Calculated band gaps of crystals that contain sulfur

Calculations with HSE06@PBE in GPAW 26.7.0 yield the band gaps of 16 crystals that contain sulfur, which the table collects. All structures used here had first been relaxed with PBE+D3(BJ). The mean atomic mass requires no calculation of the crystal. It follows from the formula alone.

| crystal | structure | band gap (eV) | mean atomic mass (u) |
|---|---|---|---|
| Bi4Sb4Te6SeS5 | Pm | 0.48 | 116 |
| Bi4Sb4Te3Se3S6 | Pm | 0.55 | 107 |
| Sb4Te4SeS | Pm | 0.57 | 111 |
| Bi4Se5S | Pm | 0.68 | 126 |
| Sb2TeS2 | R3m | 0.74 | 87 |
| W2Mo2Se5S3 | Pm | 1.18 | 88 |
| Zr5SeS9 | P3m1 | 1.20 | 55 |
| WMo2Se4S2 | Cm | 1.26 | 84 |
| SnSeS | P2/m | 1.33 | 77 |
| Ga4Se3S | P-6m2 | 1.50 | 68 |
| AlGa2In3Se4S2 | Cm | 1.53 | 74 |
| TeS2 | C2 | 1.53 | 64 |
| K4PbCS | R3m | 1.76 | 58 |
| Sn3SeS5 | R3 | 1.82 | 66 |
| SnS2 | P4_2/nmc | 1.83 | 61 |
| SnS2 | CdI2 type | 2.05 | 61 |

The largest band gap in the table belongs to SnS2 (CdI2 type), the smallest band gap to Bi4Sb4Te6SeS5. On the whole, a higher mean atomic mass goes with a smaller band gap. Sn3SeS5 and Zr5SeS9 depart from this pattern. The mean atomic mass is higher for Sn3SeS5 (66 u) than for Zr5SeS9 (55 u), yet the band gap of Sn3SeS5, at 1.82 eV, is larger than the 1.20 eV found for Zr5SeS9. Taking the 4 crystals that contain antimony as a group, their mean band gap is 0.58 eV, against 1.47 eV for all others.